The table below collects the density and volume per atom for 10 crystals of two elements, computed with r2SCAN in ABINIT. As for the mean atomic mass, that's read straight off the formula rather than computed.

| crystal | structure | density (g/cm³) | volume per atom (Å³) | mean atomic mass (u) |
|---|---|---|---|---|
| KI | rock salt | 3.1 | 44.1 | 83.00 |
| CsAu | CsCl type | 7.1 | 38.6 | 164.94 |
| K2S | antifluorite | 1.8 | 34.0 | 36.75 |
| SnS | rock salt | 5.1 | 24.4 | 75.38 |
| NbRu | P4/mmm | 10.2 | 15.8 | 96.99 |
| PtMo | WC type | 15.8 | 15.3 | 145.52 |
| TiSi | Cmmm | 4.4 | 14.4 | 37.98 |
| HgF2 | fluorite | 9.3 | 14.2 | 79.53 |
| ZrC | NiAs type | 6.5 | 13.1 | 51.62 |
| Be2C | antifluorite | 2.5 | 6.8 | 10.01 |

There's a trend here: go to a higher density and the mean atomic mass tends to be higher too. One exception is ZrC against KI: ZrC has the higher density (6.5 g/cm³ against 3.1 g/cm³), yet its mean atomic mass is lower, 51.62 u against 83.00 u. Look at the volumes per atom, 44.1 Å³ for KI and 13.1 Å³ for ZrC. Density is mean atomic mass over that volume, so the extra room in KI outweighs its heavier atoms and makes it the less dense crystal. Of all the crystals here, PtMo gives the highest density, 15.8 g/cm³, and K2S the lowest density, 1.8 g/cm³.